Using PBE in VASP, we obtain the densities of 11 crystals of space group R-3m that contain silicon. The table below lists the results. The mean atomic mass is given by the formula and is not a calculated result.

```
crystal     density (g/cm³)  mean atomic mass (u)
Ta2SiC               11.776                   100
Fe2Co4SiSb            8.431                    62
ZrTaSi2               7.457                    82
CoIrSi4               7.087                    61
CoAuSi4               6.640                    61
ZrNbSi2               5.470                    60
CoPd3Si8              5.437                    50
Co4NiSi10             4.943                    38
ZrVSi2                4.908                    50
Si3Ge                 3.079                    39
Si4C                  2.557                    25
```

- Ta2SiC has the highest density in the table, 11.776 g/cm³, and Si4C has the lowest, 2.557 g/cm³.
- The density and the mean atomic mass largely go together: a higher density usually comes with a higher mean atomic mass.
- Compared with ZrTaSi2, Fe2Co4SiSb has a higher density, 8.431 g/cm³ against 7.457 g/cm³, but a mean atomic mass that is lower, 62 u against 82 u.
- The lower density of ZrTaSi2 compared with Fe2Co4SiSb comes entirely from volume. Each atom of ZrTaSi2 occupies 18.3 Å³, each atom of Fe2Co4SiSb only 12.2 Å³, and this outweighs the heavier atoms of ZrTaSi2.
- The density increases steadily along ZrVSi2 4.908 g/cm³, ZrNbSi2 5.470 g/cm³, ZrTaSi2 7.457 g/cm³, where one element moves down its group of the periodic table.

PBE usually gives volumes slightly larger than measured, and so densities slightly too low.